## Elastic constant C12 and Debye temperature computed for crystals of three elements

Calculations with MACE-MPA-0 in MACE 0.3.16 gave the elastic constant C12 and Debye temperature of the 13 crystals of three elements listed here.

| crystal | structure | C12 (GPa) | elastic Debye temperature (K) |
|---|---|---|---|
| Cs2SnCl6 | Fm-3m | 4.4 | 139.0 |
| Mn6AuIr | P-6m2 | 14.9 | 333.1 |
| Cu3PTe4 | I-42m | 39.8 | 188.1 |
| Nb6HgSn | Pm-3 | 77.7 | 320.2 |
| Nb2Cd2O7 | Fd-3m | 105.9 | 493.0 |
| PdPt3Si4 | I4mm | 112.8 | 334.3 |
| ScGaO3 | R3 | 113.2 | 575.1 |
| CdGeN2 | I-42d | 119.9 | 434.2 |
| Al2CuO4 | spinel | 152.9 | 619.9 |
| CrGaO3 | R3c | 170.7 | 606.2 |
| V2MnSi | Heusler | 170.8 | 264.5 |
| ZrTaB2 | P4/mmm | 192.2 | 527.8 |
| NbVC | P4/nmm | 224.0 | 656.1 |

The table showed a tendency for crystals of higher elastic constant C12 to have a higher Debye temperature. An exception was V2MnSi: its elastic constant C12 of 170.8 GPa was higher than the 105.9 GPa of Nb2Cd2O7, yet its Debye temperature, 264.5 K, was lower than that of Nb2Cd2O7, 493.0 K.

Another exception was found for ZrTaB2 and Al2CuO4. Although ZrTaB2 had the higher elastic constant C12, at 192.2 GPa compared with 152.9 GPa for Al2CuO4, its Debye temperature (527.8 K) was lower than that of Al2CuO4 (619.9 K). No crystal in the table exceeded NbVC in Debye temperature, which came to 656.1 K, and none fell below Cs2SnCl6, at 139.0 K. For CrGaO3 the elastic constant C12 came to 170.7 GPa and for V2MnSi to 170.8 GPa, almost the same, yet the Debye temperature was 606.2 K for CrGaO3 and 264.5 K for V2MnSi.